## Sheets that contain iodine: band gap, layer spacing and interlayer binding energy

We ran rev-vdW-DF2 calculations in VASP for 6 sheets that contain iodine. The table shows the resulting band gap, layer spacing and interlayer binding energy.

<table>
<tr><th>crystal</th><th>form</th><th>band gap (eV)</th><th>layer spacing (Å)</th><th>binding energy of the two layers (J/m²)</th></tr>
<tr><td>CrPI</td><td>parallel, P over a hollow</td><td>0.0</td><td>6.130</td><td>0.4479</td></tr>
<tr><td>CoI2</td><td>turned 180°, I over a deeper I</td><td>0.0</td><td>6.294</td><td>0.2923</td></tr>
<tr><td>FeI2</td><td>parallel, I over Fe</td><td>0.0</td><td>6.773</td><td>0.2401</td></tr>
<tr><td>Ag2IBr</td><td>turned 180°, I over Br</td><td>1.1</td><td>7.877</td><td>0.1335</td></tr>
<tr><td>LuTlPI</td><td>parallel, Tl over I</td><td>1.5</td><td>9.274</td><td>0.1476</td></tr>
<tr><td>GeIBr</td><td>turned 180°, I over Ge</td><td>1.9</td><td>6.632</td><td>0.2081</td></tr>
</table>

The interlayer binding energy and the band gap mostly run against each other: a higher interlayer binding energy usually means a smaller band gap. Not all crystals follow this. GeIBr has a higher interlayer binding energy than Ag2IBr, 0.2081 J/m² against 0.1335 J/m². Its band gap, 1.9 eV, is still larger than the 1.1 eV of Ag2IBr.